Calculated minimum direct gaps for crystals of three elements

Using LDA in VASP, the minimum direct gaps were calculated for 16 crystals of three elements, and the results are tabulated below. The crystal structures had been relaxed beforehand with r2SCAN+rVV10. Mean atomic masses are taken from the formulae, not from the calculations.

```json
[
  {"crystal": "WMoTe4", "structure": "Cm", "minimum direct gap (eV)": 1.04, "mean atomic mass (u)": 131.70},
  {"crystal": "Pb2SeS", "structure": "P4/nmm", "minimum direct gap (eV)": 0.16, "mean atomic mass (u)": 131.36},
  {"crystal": "WMo3Te8", "structure": "Pmm2", "minimum direct gap (eV)": 0.88, "mean atomic mass (u)": 124.37},
  {"crystal": "ZnPbSe2", "structure": "P-6m2", "minimum direct gap (eV)": 0.31, "mean atomic mass (u)": 107.63},
  {"crystal": "Sn2SeS", "structure": "Pmn2_1", "minimum direct gap (eV)": 0.87, "mean atomic mass (u)": 87.11},
  {"crystal": "Pb3TeO6", "structure": "Cmcm", "minimum direct gap (eV)": 1.05, "mean atomic mass (u)": 84.52},
  {"crystal": "Pb3SeO6", "structure": "Cmcm", "minimum direct gap (eV)": 1.97, "mean atomic mass (u)": 79.66},
  {"crystal": "Pb3SO6", "structure": "Cmcm", "minimum direct gap (eV)": 2.66, "mean atomic mass (u)": 74.97},
  {"crystal": "PbHCl2", "structure": "P2_1/c", "minimum direct gap (eV)": 1.24, "mean atomic mass (u)": 69.78},
  {"crystal": "Ge3Sn5O8", "structure": "Imm2", "minimum direct gap (eV)": 0.61, "mean atomic mass (u)": 58.71},
  {"crystal": "Ga2BrN", "structure": "P-6m2", "minimum direct gap (eV)": 0.87, "mean atomic mass (u)": 58.34},
  {"crystal": "PdN2O6", "structure": "P2_1/c", "minimum direct gap (eV)": 1.39, "mean atomic mass (u)": 25.60},
  {"crystal": "SiHCl2", "structure": "P2_1/c", "minimum direct gap (eV)": 4.30, "mean atomic mass (u)": 25.00},
  {"crystal": "HCCl2", "structure": "P2_1/c", "minimum direct gap (eV)": 5.04, "mean atomic mass (u)": 20.98},
  {"crystal": "AlB2N3", "structure": "C2/m", "minimum direct gap (eV)": 2.89, "mean atomic mass (u)": 15.10},
  {"crystal": "AlB3N4", "structure": "Imm2", "minimum direct gap (eV)": 2.64, "mean atomic mass (u)": 14.43}
]
```

Where the minimum direct gap is larger, the mean atomic mass is mostly lower. WMoTe4 and Ge3Sn5O8 run against this: WMoTe4 has the larger minimum direct gap (1.04 eV against 0.61 eV), yet its mean atomic mass is higher, 131.70 u against 58.71 u. Values of minimum direct gap range from 0.16 eV for Pb2SeS to 5.04 eV for HCCl2. With minimum direct gap values of 2.66 eV and 2.64 eV, Pb3SO6 and AlB3N4 are nearly matched, while their mean atomic mass values of 74.97 u and 14.43 u are not. Along the series Pb3SO6 2.66 eV, Pb3SeO6 1.97 eV, Pb3TeO6 1.05 eV, where one element moves down its group, the minimum direct gap falls at every step.